# Films with (010) faces, calculated work function and density of states near the Fermi level

The table lists 12 films with (010) faces with their work function and density of states near the Fermi level, calculated with PBEsol in GPAW.

```
crystal	crystal structure	film	work function (eV)	DOS within 0.2 eV of the Fermi level (states/eV per atom)
Ba2Si3Ge(010)	Imm2	7.1 Å	3.20	0.5
MgGaIn(010)	–	9 Å, Ga at the surface	3.89	0.4
MgAl3Si2(010)	–	7 Å, Si at the surface	3.92	0.4
HfGe2(010)	Cmcm	14.7 Å	4.29	0.3
HfIn(010)	Pnma	8.2 Å	4.30	1.0
MoSiGe(010)	Fdd2	6.6 Å	4.35	0.7
TiNi(010)	–	10 Å, Ni at the surface	4.36	1.0
VGeSn(010)	Fdd2	4.5 Å	4.44	0.8
Pd2SiGe(010)	P2_1/m	5.2 Å	4.60	0.4
PtIrSiGe(010)	P2_1/m	3.6 Å	4.64	0.5
PdSe2(010)	Pa-3	6.3 Å	5.04	0.3
Co2W2BP(010)	Pmn2_1	11.7 Å	5.04	0.8
```

Similar work function, different density of states near the Fermi level: HfIn(010) has 4.30 eV and 1.0 states/eV per atom, MoSiGe(010) has 4.35 eV and 0.7 states/eV per atom. No tendency linking the density of states near the Fermi level to the work function can be made out from these values.